### Table of Fermi velocity and density of states near the Fermi level for crystals that contain tellurium

For 10 crystals that contain tellurium, the Fermi velocity and density of states near the Fermi level were calculated with r2SCAN in GPAW and are given in the table. The structures were not relaxed with the method used here but with PBE+D3(BJ). The mean atomic mass column is derived from the formula, not from the calculations.

```json
[
  {"crystal": "HfTe2 (CdI2 type)", "mean Fermi velocity (×10⁵ m/s)": 4.71, "DOS within 0.2 eV of the Fermi level (states/eV per atom)": 0.223, "mean atomic mass (u)": 144.56},
  {"crystal": "ZrTe2 (CdI2 type)", "mean Fermi velocity (×10⁵ m/s)": 5.14, "DOS within 0.2 eV of the Fermi level (states/eV per atom)": 0.272, "mean atomic mass (u)": 115.47},
  {"crystal": "PtTe2 (CdI2 type)", "mean Fermi velocity (×10⁵ m/s)": 5.90, "DOS within 0.2 eV of the Fermi level (states/eV per atom)": 0.387, "mean atomic mass (u)": 150.09},
  {"crystal": "SnTeSe (P3m1)", "mean Fermi velocity (×10⁵ m/s)": 6.63, "DOS within 0.2 eV of the Fermi level (states/eV per atom)": 0.448, "mean atomic mass (u)": 108.43},
  {"crystal": "PtTe (R-3m)", "mean Fermi velocity (×10⁵ m/s)": 8.56, "DOS within 0.2 eV of the Fermi level (states/eV per atom)": 0.458, "mean atomic mass (u)": 161.34},
  {"crystal": "SnTe2 (CdI2 type)", "mean Fermi velocity (×10⁵ m/s)": 9.41, "DOS within 0.2 eV of the Fermi level (states/eV per atom)": 0.495, "mean atomic mass (u)": 124.64},
  {"crystal": "FeTe (P4/nmm)", "mean Fermi velocity (×10⁵ m/s)": 4.33, "DOS within 0.2 eV of the Fermi level (states/eV per atom)": 0.543, "mean atomic mass (u)": 91.72},
  {"crystal": "Cu2TeS (P4mm)", "mean Fermi velocity (×10⁵ m/s)": 4.62, "DOS within 0.2 eV of the Fermi level (states/eV per atom)": 0.577, "mean atomic mass (u)": 71.69},
  {"crystal": "Ni2TeSe (P4mm)", "mean Fermi velocity (×10⁵ m/s)": 3.65, "DOS within 0.2 eV of the Fermi level (states/eV per atom)": 0.889, "mean atomic mass (u)": 80.99},
  {"crystal": "NbTeS (R3m)", "mean Fermi velocity (×10⁵ m/s)": 2.27, "DOS within 0.2 eV of the Fermi level (states/eV per atom)": 0.927, "mean atomic mass (u)": 84.19}
]
```

The density of states near the Fermi level ranges from 0.223 states/eV per atom for HfTe2 to 0.927 states/eV per atom for NbTeS. As a tendency, the density of states near the Fermi level and the mean atomic mass move in opposite directions. PtTe has a higher density of states near the Fermi level than ZrTe2, 0.458 states/eV per atom against 0.272 states/eV per atom. Its mean atomic mass is nevertheless higher, 161.34 u against 115.47 u.